Table of volume per atom and density for crystals of space group I-42m

For 11 crystals of space group I-42m, the volume per atom and density were calculated with MACE-MPA-0, using MACE, and are collected in the following table. The column with the mean atomic mass is given by the formula alone and is not a calculated result.

| crystal | volume per atom (Å³) | density (g/cm³) | mean atomic mass (u) |
|---|---|---|---|
| YTiAl2O6 | 9.81 | 4.9 | 28.7 |
| SrTiAl2O6 | 10.25 | 4.6 | 28.5 |
| ZrGe3O8 | 10.51 | 5.8 | 36.4 |
| VCu3O4 | 12.22 | 5.2 | 38.2 |
| SrCaNb2O6 | 13.09 | 5.2 | 41.0 |
| CaHf2PbO6 | 13.65 | 8.5 | 70.0 |
| NaLaPb2O6 | 14.95 | 7.5 | 67.2 |
| Na3BiO4 | 17.81 | 4.0 | 42.7 |
| CuAg2AsS4 | 21.62 | 4.6 | 60.3 |
| Zn4Te3Se | 28.19 | 5.3 | 90.4 |
| Zn2AlCuTe4 | 29.13 | 5.2 | 91.5 |

Where the volume per atom is larger, the mean atomic mass is mostly higher too. This does not hold for Na3BiO4 and CaHf2PbO6. The volume per atom of Na3BiO4 is larger (17.81 Å³ against 13.65 Å³), but its mean atomic mass is lower, at 42.7 u against 70.0 u.